### Zinc-doped crystals: change in volume per atom and substitution energy

The table lists change in volume per atom and substitution energy for 6 zinc-doped crystals. All values were calculated with PET-MAD-S 1.6 in UPET.

| crystal | crystal structure | defect | change in volume (%) | substitution energy (eV) |
|---|---|---|---|---|
| GaAlN2 | P3m1 | Zn-doped, cell of 32 atoms | 0.978 | 4.05 |
| Al2Ga4PN5 | P3m1 | Zn-doped, cell of 48 atoms | 0.659 | 2.89 |
| HfNi2Si2 | I4/mmm | Zn-doped, cell of 25 atoms | 0.649 | 1.37 |
| AlGa7Pt4 | P-43m | Zn-doped, cell of 48 atoms | -0.029 | 0.24 |
| GaInSb2 | Cm | Zn-doped, cell of 32 atoms | -0.420 | 0.13 |
| Ru | hcp | Zn-doped, cell of 36 atoms | -0.082 | -0.06 |

No crystal in the table exceeds Zn-doped GaAlN2 in substitution energy, at 4.05 eV. None falls below Zn-doped Ru, at -0.06 eV. Substitution energy and change in volume per atom go together, as a rule. A higher substitution energy mostly comes with a larger change in volume per atom. Zn-doped GaInSb2 breaks the tendency. With 0.13 eV, its substitution energy is higher than the -0.06 eV of Zn-doped Ru. Its change in volume per atom of -0.420 % is smaller than the -0.082 % of Zn-doped Ru.